Table of maximum gap near the Fermi level and maximum atomic spin moment for point defects in crystals that contain oxygen

The table below lists maximum gap near the Fermi level and maximum atomic spin moment for 17 point defects in crystals that contain oxygen. All values were calculated at the r2SCAN level with the unnamed plane-wave code.

```
crystal     crystal structure                                      defect  max. gap near the Fermi level (eV)  max. spin moment of an atom (μB)
ZrHf3O8                 P-42m                   Y-doped, cell of 48 atoms                                 4.9                             0.044
LiLa2FeO6                 R-3                   S-doped, cell of 40 atoms                                 1.0                             2.473
ZrTi3O8                    P2  Ti vacancy (site 1 of 3), cell of 23 atoms                                 1.6                             0.781
TiZnO3                    R-3                Zn vacancy, cell of 39 atoms                                 3.4                             0.151
BaAl2O4                P6_322                                    8.33% Pb                                 2.5                             0.196
BaMoO4                 I4_1/a                  Ti-doped, cell of 24 atoms                                 3.3                             0.691
CaZnC2O6                  R-3                  Ga-doped, cell of 40 atoms                                 4.2                             0.159
BaGeB2O6                  R-3                  Ga-doped, cell of 70 atoms                                 4.8                             0.065
CaAl2O4                P2_1/m                  Sn-doped, cell of 28 atoms                                 3.2                             0.172
BaZrO3       cubic perovskite                                     8.33% P                                 2.3                             0.481
K3NbO8                  I-42m                   N-doped, cell of 24 atoms                                 2.0                             0.348
Mn2O3                    Ia-3  Mn vacancy (site 1 of 2), cell of 39 atoms                                 0.5                             3.470
LaGaO3                   R-3c                                     16.7% P                                 1.1                             0.485
ZrGeO4                 P4/nbm            F interstitial, cell of 25 atoms                                 4.2                             0.067
Na3InP2O8                C2/m                  Si-doped, cell of 56 atoms                                 3.7                             0.583
NaLiTaNbO6                 R3                Li vacancy, cell of 39 atoms                                 4.6                             0.089
Sn2O3                       –           Sb-doped, sheet, cell of 30 atoms                                 1.2                             0.178
```

- At the upper end of the maximum atomic spin moment range is the Mn vacancy in Mn2O3 with 3.470 μB. At the lower end is Y-doped ZrHf3O8 with 0.044 μB.
- There is a tendency for the maximum atomic spin moment to be smaller in crystals whose maximum gap near the Fermi level is larger, with some exceptions.
- Ti-doped BaMoO4 and Sb-doped Sn2O3 do not follow this tendency. Ti-doped BaMoO4 has the larger maximum gap near the Fermi level (3.3 eV against 1.2 eV), but its maximum atomic spin moment (0.691 μB) is larger than that of Sb-doped Sn2O3 (0.178 μB).